# Calculated formation energy and effective hole mass for crystals of space group R3m

Listed here are 10 crystals of space group R3m together with their formation energy and effective hole mass. The values come from r2SCAN+D3(BJ) calculations run in the unnamed plane-wave code.

```
crystal     formation energy (eV/atom)  hole mass (mₑ)
InBiTe3                          -0.32            0.41
AlGa3InAs5                       -0.44            0.16
InSbSe3                          -0.48            0.52
Rb4CdAsP                         -0.48            2.03
InBiSe3                          -0.56            0.53
ZnCd3Te3Se                       -0.57            0.25
InBiS3                           -0.65            0.80
In2SeS                           -0.71            0.28
ScSbTe2Se                        -0.81            0.54
Zn3CdSe2S2                       -0.87            0.33
```

The largest effective hole mass in the table belongs to Rb4CdAsP, at 2.03 mₑ, and the smallest to AlGa3InAs5, at 0.16 mₑ. Across these entries, the formation energy and the effective hole mass vary without an evident pattern between them. The effective hole mass drops steadily as one element is replaced by the next heavier member of its group (InBiS3 0.80 mₑ, InBiSe3 0.53 mₑ, InBiTe3 0.41 mₑ).